# Surface energy and mean nearest-neighbour distance of films with (0001) faces

The table lists the surface energy and mean nearest-neighbour distance of 14 films with (0001) faces. All values were calculated with PET-OMAD-S in UPET 0.3.1.

```
crystal	crystal structure	film	surface energy (J/m²)	mean nearest-neighbour distance (Å)
NbMo2(0001)	CdI2 type	8.4 Å	3.25	2.601
Rh3W(0001)	P6_3/mmc	8.8 Å	2.41	2.557
SiO2(0001)	P3_121	5.5 Å	2.35	1.577
GaRu3(0001)	P6_3/mmc	8.6 Å	1.97	2.605
NbGe2(0001)	P6_222	9.0 Å	1.68	2.621
Hf3Sb(0001)	P6_3/mmc	7.7 Å	1.41	3.038
GaP(0001)	R-3m	12.9 Å	1.20	2.314
MgTiO3(0001)	R-3	18.5 Å	1.11	1.892
Ag(0001)	hcp	11.8 Å	0.97	2.854
ZrCu2P2(0001)	P-3m1	18.2 Å	0.81	2.330
GaAs(0001)	R-3m	6.7 Å	0.77	2.405
Al3In(0001)	P6_3/mmc	10.3 Å	0.67	2.905
SnO2(0001)	P3_121	8.3 Å	0.55	1.954
Li2AgP(0001)	P6_3/mmc	15.3 Å	0.45	2.495
```

Among these crystals, the surface energy is highest for NbMo2(0001) (3.25 J/m²). It is lowest for Li2AgP(0001) (0.45 J/m²). Knowing the surface energy of a crystal here says little about its mean nearest-neighbour distance. 3 crystals in the table contain phosphorus. Their mean surface energy is 0.82 J/m². The mean for the other crystals is 1.56 J/m².